Crystals of space group R-3m compared by Fermi velocity, density of states near the Fermi level and density

Collected below are 12 crystals of space group R-3m and their Fermi velocity, density of states near the Fermi level and density, each value the result of a PBEsol calculation in VASP 6.6.1.

| crystal | mean Fermi velocity (×10⁵ m/s) | DOS within 0.2 eV of the Fermi level (states/eV per atom) | density (g/cm³) |
|---|---|---|---|
| YHg | 4.99 | 0.9 | 8.97 |
| TaInO2 | 6.12 | 0.4 | 9.01 |
| Al3Ir | 6.33 | 0.4 | 7.51 |
| InSb | 10.10 | 0.6 | 7.14 |
| AlW3 | 4.67 | 0.7 | 15.48 |
| Ru2N | 4.61 | 1.0 | 11.08 |
| TaGaO2 | 6.85 | 0.3 | 9.20 |
| Ta2AlC | 4.08 | 0.6 | 11.54 |
| AuSbS2 | 7.35 | 0.3 | 8.01 |
| CePt | 3.63 | 1.5 | 14.85 |
| Hf2CO | 7.24 | 0.3 | 13.45 |
| BiTe | 11.28 | 0.6 | 8.74 |

As a rule, the Fermi velocity falls as the density rises in this table. Not every pair fits. With a density of 13.45 g/cm³, Hf2CO is ahead of YHg at 8.97 g/cm³, but its Fermi velocity of 7.24 ×10⁵ m/s is higher than the 4.99 ×10⁵ m/s of YHg. AlW3 tops the list for density with 15.48 g/cm³, while InSb comes last with 7.14 g/cm³.